# Computed effective electron mass and minimum direct gap across crystals of four elements

For 14 crystals of four elements, the table gives effective electron mass and minimum direct gap. The values come from rVV10 calculations that I run in VASP 6.6.1. I relaxed the crystal structures beforehand with r2SCAN, a different method from the one behind these values.

| crystal | structure | electron mass (mₑ) | minimum direct gap (eV) |
|---|---|---|---|
| Na2AgSbBr6 | Fm-3m | 0.3 | 1.90 |
| Zn3CdSe2S2 | R3m | 0.1 | 1.03 |
| LuScAl2Se6 | P2_1/c | 1.2 | 0.65 |
| CdPbSeS | P3m1 | 0.3 | 0.77 |
| K2AgSbBr6 | Fm-3m | 0.3 | 1.90 |
| LuScAl2O6 | P2_1/c | 0.5 | 3.01 |
| Sr2ZrSnO6 | Fm-3m | 0.4 | 4.11 |
| CaTi2PbO6 | P4mm | 0.8 | 2.82 |
| Mg2ZnCdTe4 | Cm | 0.1 | 1.12 |
| K3NaSe2O8 | P-3m1 | 0.5 | 3.79 |
| SrHfAl2O6 | R32 | 0.6 | 3.78 |
| LuScAl2S6 | P2_1/c | 1.4 | 1.14 |
| Mg2ZnCdS4 | Cm | 0.2 | 1.93 |
| Mg2ZnCdSe4 | Cm | 0.1 | 1.22 |

Between the minimum direct gap and the effective electron mass, this table shows no clear relation. With one element going down a group (LuScAl2O6 3.01 eV, LuScAl2S6 1.14 eV, LuScAl2Se6 0.65 eV), the minimum direct gap falls step by step.